Using VASP 6.6.1 with PBEsol, we computed mean nearest-neighbour distance and work function for 14 sheets that contain niobium. The values follow.

```
crystal     mean nearest-neighbour distance (Å)  work function (eV)
NbWS4                                     2.411                5.92
NbW3S8                                    2.401                5.77
Nb2ReS6                                   2.407                5.73
TaNb3Se8                                  2.580                5.55
NbSnSe2S2                                 2.523                5.51
NbW2Se3S3                                 2.449                5.50
HfNbMoS6                                  2.441                5.48
HfNbS4                                    2.478                5.46
Nb3SnS8                                   2.473                5.43
NbWSe4                                    2.538                5.40
NbNiSe4                                   2.487                5.12
Nb2Te3Se                                  2.671                5.12
ZrHfNb2Se8                                2.603                5.05
NbSbTe4                                   2.863                4.44
```

Of all entries, NbWS4 has the largest work function, at 5.92 eV, and NbSbTe4 the smallest, at 4.44 eV. Where the mean nearest-neighbour distance is larger, the work function is usually smaller. Compared with Nb3SnS8, TaNb3Se8 has a larger mean nearest-neighbour distance (2.580 Å, 2.473 Å) and still a larger work function (5.55 eV, 5.43 eV).